# Computed maximum atomic spin moment and distance to the site's neighbours of point defects in crystals that contain vanadium

The table below collects the maximum atomic spin moment and distance to the site's neighbours of 9 point defects in crystals that contain vanadium, all of which were calculated at the PBEsol level with Quantum ESPRESSO.

```
crystal,crystal structure,defect,max. spin moment of an atom (μB),mean distance to neighbours (Å)
VBS4,I-4,"Ge-doped, cell of 30 atoms",0.1,2.2483
VCl3,–,"25% Mg, sheet",1.6,2.4715
VO2,P4_2/mnm,"Cl-doped, cell of 24 atoms",0.9,2.3331
BaSrVSbO6,F-43m,"La-doped, cell of 40 atoms",1.6,2.7546
Ta3VO10,Amm2,10% N,0.5,1.9598
Mg2V2O7,P-1,7.14% As,0.4,1.9547
LaVO4,I4_1/amd,4.17% N,0.5,1.7623
VPt3,Cu3Au type,12.5% Ti,1.4,2.7407
V2PC,P6_3/mmc,6.25% Cr,0.4,2.0072
```

In most of these crystals a larger maximum atomic spin moment is matched by a larger distance to the site's neighbours, although this holds as a tendency rather than a rule. A counterexample is provided by LaVO4 with 4.17% N, whose maximum atomic spin moment is larger than that of Ge-doped VBS4 (0.5 μB against 0.1 μB) while its distance to the site's neighbours is smaller (1.7623 Å against 2.2483 Å).